**Results on maximum atomic spin moments for crystals that contain nickel**

So far, 11 crystals that contain nickel have been calculated with r2SCAN+rVV10 in VASP, and their maximum atomic spin moments are listed in the table. The crystal structures used here had been relaxed beforehand with PBEsol. Only the mean atomic mass does not come from the calculations, since it follows directly from the formula.

| crystal | max. spin moment of an atom (μB) | mean atomic mass (u) |
|---|---|---|
| Ni4Rh (Immm) | 0.8 | 68 |
| NiO (rock salt) | 1.7 | 37 |
| CoNiCu (C2) | 2.0 | 60 |
| FeNiB (Ima2) | 2.4 | 42 |
| Fe2CoNi (Pmm2) | 2.8 | 57 |
| FeCo3Ni3Pd (P-4m2) | 2.9 | 64 |
| FeCoNi2 (R3m) | 3.1 | 58 |
| FeCoNiPd (Pmmm) | 3.1 | 70 |
| FeNi2Au (Pmma) | 3.3 | 93 |
| FeNi5PdRe (P4/mmm) | 3.3 | 80 |
| MnCoNiPd (Pmmm) | 3.7 | 70 |

For maximum atomic spin moment, the range runs from 0.8 μB for Ni4Rh up to 3.7 μB for MnCoNiPd. Crystals with a higher mean atomic mass mostly have a larger maximum atomic spin moment as well, though not in every case. The trend does not hold for Ni4Rh and Fe2CoNi. Although Ni4Rh has the higher mean atomic mass (68 u against 57 u), its maximum atomic spin moment is smaller: 0.8 μB against 2.8 μB. Taking the 4 crystals that contain palladium separately, their mean maximum atomic spin moment is 3.2 μB, and that of the others 2.3 μB.